Below you'll find Poisson's ratio, elastic constant C13, density and transverse speed of sound of 13 crystals of space group R3, as calculated with MACE-MPA-0 in MACE 0.3.16.

| crystal | Poisson's ratio | C13 (GPa) | density (g/cm³) | transverse speed of sound (km/s) |
|---|---|---|---|---|
| ZnCdSi2O6 | 0.28 | 36.76 | 5.1 | 3.3 |
| LiPb2BiO6 | 0.29 | 41.88 | 8.4 | 2.1 |
| LiTiSnSbO6 | 0.31 | 42.79 | 5.3 | 2.7 |
| NiSnBi2O6 | 0.30 | 51.11 | 8.5 | 2.4 |
| Mn3FeGe4 | 0.23 | 59.13 | 7.9 | 3.0 |
| La5YO9 | 0.38 | 73.93 | 6.4 | 2.2 |
| MgZnCd2Sn4O12 | 0.35 | 77.43 | 6.5 | 2.7 |
| Mg2Zn2GeSn3O12 | 0.32 | 83.48 | 5.8 | 3.2 |
| LaScAlGaO6 | 0.29 | 90.80 | 5.6 | 3.9 |
| MgZn5O6 | 0.36 | 92.27 | 5.0 | 2.9 |
| Sc2Al5InO12 | 0.27 | 95.56 | 4.5 | 4.8 |
| ScAlIn2O6 | 0.30 | 102.02 | 5.7 | 3.7 |
| Be4CdAu3 | 0.37 | 121.86 | 11.5 | 1.9 |

In general, a higher transverse speed of sound goes with a lower density in this table. Compare ScAlIn2O6 with MgZn5O6: ScAlIn2O6 has the higher transverse speed of sound, 3.7 km/s against 2.9 km/s, while its density of 5.7 g/cm³ is higher than the 5.0 g/cm³ of MgZn5O6. Another case that goes against the trend is Mg2Zn2GeSn3O12 versus LiTiSnSbO6. Mg2Zn2GeSn3O12 has the higher transverse speed of sound (3.2 km/s against 2.7 km/s), yet its density of 5.8 g/cm³ is higher than the 5.3 g/cm³ of LiTiSnSbO6. If you take the 3 crystals that contain aluminium, their transverse speed of sound averages 4.1 km/s, while the rest come to 2.6 km/s.